A table of electron affinity, ionisation energy and band gap for films that contain lithium

Here we have calculated the electron affinity, ionisation energy and band gap for 10 films that contain lithium, using HSE03 as the method and VASP 6.6.1 as the program, and collected the results in a table. The geometry of each crystal was taken from a previous relaxation, which used PBE as its method.

```
crystal          crystal structure                     film  electron affinity (eV)  ionisation energy (eV)  band gap (eV)
NaLi2Bi(0001)                    –   8 Å, Na at the surface                   1.774                   2.128          0.354
Na2Li4Te3(111)                   –  11 Å, Na at the surface                   1.164                   3.163          1.999
Li3Bi(0001)                      –   8 Å, Li at the surface                   2.021                   3.302          1.281
Li3As(110)                   Fm-3m                    6.5 Å                   3.300                   4.454          1.154
Li4In2Te3(111)                   –  11 Å, In at the surface                   2.653                   4.697          2.044
Li2Te(111)                       –  11 Å, Li at the surface                   1.611                   5.010          3.400
Li2S(111)             antifluorite                    9.9 Å                   1.066                   5.258          4.192
Li4Cu2Te3(111)                   –  11 Å, Cu at the surface                   3.663                   5.504          1.840
LiCuHBr(11-20)                 R3m                    7.5 Å                   2.363                   6.021          3.659
Li3AgBrCl3(100)               I4mm                   10.3 Å                   2.805                   6.741          3.937
```

As a rule of thumb for this table, a higher ionisation energy mostly comes with a larger band gap, even if not every pair of crystals follows it. The comparison of Li3As(110) with Na2Li4Te3(111) goes against the trend. Although Li3As(110) has the higher ionisation energy of the two, 4.454 eV rather than 3.163 eV, its band gap is smaller: 1.154 eV against 1.999 eV. We see the same kind of exception when we compare Li4Cu2Te3(111) with Li4In2Te3(111). The ionisation energy of Li4Cu2Te3(111) is higher, 5.504 eV rather than 4.697 eV, but its band gap is smaller, with 1.840 eV for Li4Cu2Te3(111) and 2.044 eV for Li4In2Te3(111). If we sort the table by band gap, Li2S(111) comes out on top with 4.192 eV, and NaLi2Bi(0001) sits at the bottom with 0.354 eV.